# Films with (11-20) faces, calculated density of states near the Fermi level and work function

The following table gives density of states near the Fermi level and work function for 16 films with (11-20) faces. These are calculated values, obtained with GPAW at the PBEsol level.

| crystal | crystal structure | film | DOS within 0.2 eV of the Fermi level (states/eV per atom) | work function (eV) |
|---|---|---|---|---|
| TaVC(11-20) | P3m1 | 4.5 Å | 0.9 | 3.77 |
| Si3C(11-20) | P3m1 | 5.0 Å | 0.4 | 5.18 |
| Cu2Ag(11-20) | P-3m1 | 6.7 Å | 0.3 | 4.36 |
| Li4AlCu2Ag(11-20) | R-3m | 10.6 Å | 0.4 | 3.38 |
| IrRu(11-20) | WC type | 8.1 Å | 1.5 | 4.86 |
| NbMnAs2(11-20) | P-3m1 | 3.4 Å | 0.5 | 4.99 |
| TaNbC2(11-20) | R-3m | 6.3 Å | 0.4 | 4.19 |
| CoAg(11-20) | R-3m | 5.3 Å | 1.2 | 4.39 |
| Si13Sn2C5(11-20) | – | 8 Å, Sn at the surface | 0.3 | 4.13 |
| CoNiRu(11-20) | P3m1 | 6.4 Å | 1.4 | 4.61 |
| TiTaSi2(11-20) | P-6m2 | 7.3 Å | 0.8 | 3.59 |
| Ta2GaC(11-20) | P6_3/mmc | 4.6 Å | 0.4 | 3.90 |
| TiWN(11-20) | P3m1 | 4.5 Å | 0.7 | 3.42 |
| Zr4Ta6C5(11-20) | – | 8 Å, Zr at the surface | 0.9 | 3.16 |
| AlCu(11-20) | WC type | 11.0 Å | 0.3 | 4.07 |
| Ca2LaSi6(11-20) | – | 12 Å, La at the surface | 0.3 | 3.77 |

- The density of states near the Fermi level shows no clear dependence on the work function in these results.
- Although the work function of Cu2Ag(11-20) (4.36 eV) is close to that of CoAg(11-20) (4.39 eV), their densities of states near the Fermi level differ markedly: 0.3 states/eV per atom against 1.2 states/eV per atom.
- Averaged over the 5 crystals that contain tantalum, the work function is 3.72 eV. For the others the mean is 4.29 eV.